Minimum direct gaps for a set of crystals of space group P4/mmm

The minimum direct gaps given here for 10 crystals of space group P4/mmm were calculated, with WC as the method and FLEUR as the code. The crystal structures were relaxed beforehand with PBEsol, a different method from the one used for these values. Keep in mind that the mean atomic mass comes from the formula alone, not from the calculations.

| crystal | mean atomic mass (u) | minimum direct gap (eV) |
|---|---|---|
| CaHf2PbO6 | 70.03 | 3.04 |
| HfTiO4 | 48.39 | 1.38 |
| Ba2TiSnO6 | 53.72 | 2.94 |
| SrLi4Se2I2 | 58.57 | 2.01 |
| Na4SrSe2I2 | 65.70 | 2.10 |
| CaHf2SnO6 | 61.18 | 2.81 |
| BaHf2SnO6 | 70.90 | 3.14 |
| CsZr2BiO6 | 62.03 | 2.57 |
| SrHf2SnO6 | 65.93 | 2.98 |
| Cs2BrF | 91.18 | 4.43 |

The largest minimum direct gap belongs to Cs2BrF, at 4.43 eV. The smallest belongs to HfTiO4, at 1.38 eV. The minimum direct gap and the mean atomic mass broadly follow each other in this table: where one is larger, the other is mostly higher. Compare Ba2TiSnO6 and Na4SrSe2I2: Ba2TiSnO6 has a larger minimum direct gap, 2.94 eV against 2.10 eV, and still its mean atomic mass of 53.72 u is lower than the 65.70 u of Na4SrSe2I2. The series CaHf2SnO6 2.81 eV, SrHf2SnO6 2.98 eV, BaHf2SnO6 3.14 eV replaces one element by the next heavier member of its group, and the minimum direct gap grows each time.